Computed minimum direct gap, Poisson's ratio and formation energy across crystals that contain molybdenum

Table of minimum direct gap, Poisson's ratio and formation energy, calculated with PBE+D3(BJ) in the unnamed plane-wave code, covering 12 crystals that contain molybdenum. Mean atomic masses were taken from the formulae and are not outputs of the runs.

```
crystal    structure  minimum direct gap (eV)  Poisson's ratio  mean atomic mass (u)  formation energy (eV/atom)
V2Mo2O11        R-3m                     0.75           0.2665                 31.32                     -1.9953
Mo4Te3Se5         Pm                     0.86           0.1955                 96.79                     -0.5103
WMoTe4            Cm                     0.96           0.1987                131.70                     -0.1613
WMoSe3S       Pmn2_1                     1.11           0.1981                 91.46                     -0.7141
Mo2TeS3       Pmn2_1                     1.11           0.2024                 69.28                     -0.8128
WMoO4          P-3m1                     1.23           0.2681                 57.30                     -1.8926
CrMoSO5           Pm                     1.25           0.2777                 32.50                     -1.5088
WMoO4             Cm                     1.39           0.2631                 57.30                     -1.8996
WMo3S8          Pmm2                     1.42           0.2039                 60.68                     -1.0033
WMo3S8            Cm                     1.52           0.2029                 60.68                     -1.0036
Nb2Mo2O11       R-3m                     2.23           0.2587                 36.91                     -2.2697
CrMoO6            Pm                     2.37           0.3176                 30.49                     -1.7632
```

CrMoO6 has the highest Poisson's ratio, at 0.3176. Mo4Te3Se5 has the lowest, at 0.1955. Most crystals with a higher Poisson's ratio have a lower mean atomic mass, but the trend is not strict. Against the trend, WMoO4 (P-3m1) has a mean atomic mass of 57.30 u, higher than the 36.91 u of Nb2Mo2O11, even though its Poisson's ratio of 0.2681 is higher than the 0.2587 of Nb2Mo2O11. Mean Poisson's ratio: 0.2753 for the 6 crystals that contain oxygen, 0.2002 for the rest.